### Table: band gaps of crystals that contain silicon

This table collects calculated band gaps for 7 crystals that contain silicon. The calculations used CAM-B3LYP and were carried out in VASP. The crystal structures were relaxed with HSE06 before these calculations. No calculation is needed for the mean atomic mass, which is fixed by the formula.

```
crystal,structure,mean atomic mass (u),band gap (eV)
MgSiAs2,I-42d,51,4.5
SiSn5N8,Pm,52,4.9
Si3Sn3N8,Pm,39,6.2
Si5SnN8,Pm,27,7.9
ZnSiO3,Amm2,28,8.1
Si3N4,P6_3/m,20,9.2
SiGeO4,I-4,27,9.9
```

At 9.9 eV, the band gap of SiGeO4 is the largest in the set. The band gap of MgSiAs2, 4.5 eV, is the smallest. The band gap mostly decreases as the mean atomic mass increases, with some exceptions. Compare SiSn5N8 and MgSiAs2: the mean atomic mass is 52 u for SiSn5N8 and 51 u for MgSiAs2, so SiSn5N8 has the higher mean atomic mass. Its band gap is nevertheless larger, at 4.9 eV against 4.5 eV.